The table below holds the elastic constant C11, elastic constant C44 and mean nearest-neighbour distance of 9 crystals of space group P3m1. All values were calculated with r2SCAN+rVV10 in the unnamed plane-wave code.

```
crystal      C11 (GPa)  C44 (GPa)  mean nearest-neighbour distance (Å)
Cd2AsI            63.6          3                                 2.67
CdPbI4            33.7          6                                 3.12
Mo4Te3Se4S       165.4         16                                 2.56
InGe2BiS5         86.4         16                                 2.60
Bi5AsTe3Se3       84.6         25                                 2.98
PtSO             284.9         38                                 2.20
GaAlP2           168.5         43                                 2.36
Pb3TeSeS          90.4         47                                 3.06
AlGaPN           179.6         54                                 2.03
```

The mean nearest-neighbour distance ranges from 2.03 Å for AlGaPN to 3.12 Å for CdPbI4. Where the elastic constant C11 is higher, the mean nearest-neighbour distance is mostly smaller. An exception is Pb3TeSeS: its elastic constant C11 is higher than that of Cd2AsI (90.4 GPa against 63.6 GPa), yet its mean nearest-neighbour distance is larger (3.06 Å against 2.67 Å).